Computed minimum direct gap and effective hole mass across crystals that contain oxygen

We report the minimum direct gap and effective hole mass of 12 crystals that contain oxygen, calculated at the PBEsol level with VASP. Before the calculations, the structures were relaxed using r2SCAN. The mean atomic mass is set by the formula, not by the calculations.

| crystal | structure | minimum direct gap (eV) | mean atomic mass (u) | hole mass (mₑ) |
|---|---|---|---|---|
| ZrSnO3 | P4mm | 2.1 | 51.6 | 0.518 |
| Ba4CaSn5O15 | P4/mmm | 1.5 | 56.9 | 1.195 |
| SiGe2SnO8 | Imm2 | 1.8 | 35.0 | 1.300 |
| Ba3AlPO7 | P6_3mc | 3.4 | 48.5 | 1.351 |
| Sr3Hf2O7 | I4/mmm | 3.8 | 61.0 | 1.361 |
| Hf2Si2SO7 | Cm | 3.7 | 46.4 | 1.506 |
| Ba3GaPO7 | P6_3mc | 3.3 | 52.1 | 1.584 |
| Sr2NbBiO6 | Amm2 | 3.4 | 57.3 | 1.643 |
| HfGeO4 | Cmmm | 1.6 | 52.5 | 1.643 |
| HfSi2GeO8 | P3m1 | 4.1 | 36.3 | 1.737 |
| AgTcO4 | I4_1/a | 1.6 | 44.8 | 2.053 |
| Ti2ZnGeO6 | R3 | 1.8 | 33.0 | 6.685 |

Among these crystals, HfSi2GeO8 has the largest minimum direct gap (4.1 eV) and Ba4CaSn5O15 the smallest (1.5 eV). Here the mean atomic mass and the minimum direct gap appear largely unrelated. A similar mean atomic mass does not mean a similar minimum direct gap: Ba4CaSn5O15 and Sr2NbBiO6 have 56.9 u and 57.3 u, but 1.5 eV and 3.4 eV.